**Computed volume per atom, density and density of states near the Fermi level for crystals of space group P-3m1**

For 10 crystals of space group P-3m1, the table lists volume per atom, density and density of states near the Fermi level. These are calculated values, obtained with PBE in GPAW.

```
crystal    volume per atom (Å³)  density (g/cm³)  DOS within 0.2 eV of the Fermi level (states/eV per atom)
Ni2RuSi6                   14.1            5.080                                                       0.27
Ti2Mo                      16.3            6.505                                                       1.32
Nb4BPTe2                   18.1            7.660                                                       0.58
AuPdSn2                    22.0           10.206                                                       0.36
Au3Bi2                     25.3           13.257                                                       0.49
Nb2BiSbS4                  21.6            6.201                                                       0.24
Cs2BaHfS4                  31.1            4.732                                                       0.83
Nb2Mo                      17.2            9.089                                                       0.91
GePb2                      36.5            7.388                                                       0.23
InTe2                      30.8            6.649                                                       0.58
```

I can't see any clear relation between density and volume per atom in this table. Density is the mean atomic mass divided by the volume per atom. With the mass in u and the volume in Å³, multiplying by 1.6605 gives g/cm³. The density ranges from 4.732 g/cm³ for Cs2BaHfS4 up to 13.257 g/cm³ for Au3Bi2.

Measured volumes are usually a little smaller than those from PBE, which means its densities run slightly low. Whether all of these crystals can be made is not something calculations like these can settle. Some of them exist only on paper.